## Calculated formation energy, maximum atomic spin moment, degree of spin polarisation near the Fermi level and density of states near the Fermi level of crystals of four elements

Here we look at 11 crystals of four elements. For each one, the table gives the formation energy, maximum atomic spin moment, degree of spin polarisation near the Fermi level and density of states near the Fermi level, calculated with PBEsol using VASP.

```
crystal,structure,formation energy (eV/atom),max. spin moment of an atom (μB),degree of spin polarisation (%),DOS within 0.2 eV of the Fermi level (states/eV per atom)
CaGdCuO4,I4mm,-2.3320,6.8,0,0.3
Cs2DyCuCl6,Fm-3m,-1.8471,4.7,100,0.8
In2CuGeO6,P-6m2,-1.3383,0.6,13,0.1
Co3Pd3Si2Ge,Pm,-0.4240,1.1,45,0.8
Mn6GaInN2,P4/mmm,-0.3464,2.0,31,0.8
MnGaAgPt,F-43m,-0.2008,3.7,24,0.5
CrFeCoGe,F-43m,-0.1215,1.7,98,0.7
ZrHfCo4Ni4,Cmmm,-0.1007,1.5,51,1.0
Zn4CdFeAu2,R-3m,-0.0291,2.4,50,0.5
RbMn2AsSe,I-4m2,-0.0191,3.9,24,0.6
Co2Pt2SnSb,R3m,0.0121,1.7,71,1.5
```

The highest density of states near the Fermi level belongs to Co2Pt2SnSb (1.5 states/eV per atom), and the lowest to In2CuGeO6 (0.1 states/eV per atom). Crystals with a higher degree of spin polarisation near the Fermi level mostly have a higher density of states near the Fermi level as well. Cs2DyCuCl6 and ZrHfCo4Ni4 go against this. With 100 %, Cs2DyCuCl6 has the higher degree of spin polarisation near the Fermi level (for ZrHfCo4Ni4 it is 51 %), but the density of states near the Fermi level of Cs2DyCuCl6, 0.8 states/eV per atom, is lower than that of ZrHfCo4Ni4, 1.0 states/eV per atom. Likewise, CrFeCoGe has a higher degree of spin polarisation near the Fermi level than Co3Pd3Si2Ge (98 % and 45 %), and still its density of states near the Fermi level (0.7 states/eV per atom) is lower than that of Co3Pd3Si2Ge (0.8 states/eV per atom).